The table lists 6 films with (010) faces with their surface energy, work function and maximum atomic spin moment. We calculated these values with PBEsol, using VASP.

| crystal | crystal structure | film | surface energy (J/m²) | work function (eV) | max. spin moment of an atom (μB) |
|---|---|---|---|---|---|
| Zr2Ti2CrN5(010) | Immm | 4.4 Å | 1.4 | 2.86 | 2.46 |
| Ti2CrN3(010) | Immm | 8.3 Å | 1.3 | 3.43 | 2.54 |
| CrF2(010) | P2_1/c | 9.3 Å | 0.9 | 4.28 | 3.77 |
| NbMnP(010) | Pnma | 5.4 Å | 2.9 | 4.42 | 2.78 |
| VO2(010) | Pnma | 5.7 Å | 0.3 | 4.77 | 1.03 |
| Al3CoNiPt(010) | Amm2 | 8.2 Å | 1.7 | 4.94 | 0.25 |

NbMnP(010) has the highest surface energy in the table, at 2.9 J/m². VO2(010) has the lowest, at 0.3 J/m². Knowing the work function of a crystal here does not indicate its surface energy in any clear way.